Table of change in volume per atom and distance to the site's neighbours for point defects in crystals that contain silicon

We calculated the change in volume per atom and distance to the site's neighbours of 13 point defects in crystals that contain silicon with PET-OMat-S. The runs were done in UPET 0.3.1. The table shows the results.

| crystal | crystal structure | defect | change in volume (%) | mean distance to neighbours (Å) |
|---|---|---|---|---|
| ScAuSi | P-6m2 | 12.5% Ti | −1.3 | 3.05 |
| HfTi3Si4 | Pm | Sc-doped, cell of 32 atoms | 0.2 | 2.70 |
| Hf2TiVSi4 | Pm | W-doped, cell of 32 atoms | 0.1 | 2.67 |
| WSiGe | I4mm | Ni-doped, cell of 27 atoms | −0.2 | 2.67 |
| SiGe2Sn | Pmm2 | 16.7% As | 1.5 | 2.55 |
| MnCo2Si | Heusler | As-doped, cell of 32 atoms | 1.0 | 2.46 |
| FeSi | CsCl type | Ge-doped, cell of 32 atoms | 0.9 | 2.42 |
| Si3Ge | Fmm2 | 16.7% P | −1.2 | 2.37 |
| Hf2SiGeO8 | I-4 | Nb-doped, cell of 24 atoms | −0.5 | 2.19 |
| TiSi3O8 | P2/m | Yb-doped, cell of 48 atoms | 2.4 | 2.12 |
| Si4SnC5 | I-4 | N-doped, cell of 40 atoms | −0.7 | 1.95 |
| MgZnSiO4 | Imma | B-doped, cell of 56 atoms | 0.4 | 1.87 |
| Si5C | P-6m2 | 10% B | −8.6 | 1.66 |

The change in volume per atom and the distance to the site's neighbours show no clear relation in this table. The distance to the site's neighbours is largest for ScAuSi with 12.5% Ti (3.05 Å) and smallest for Si5C with 10% B (1.66 Å).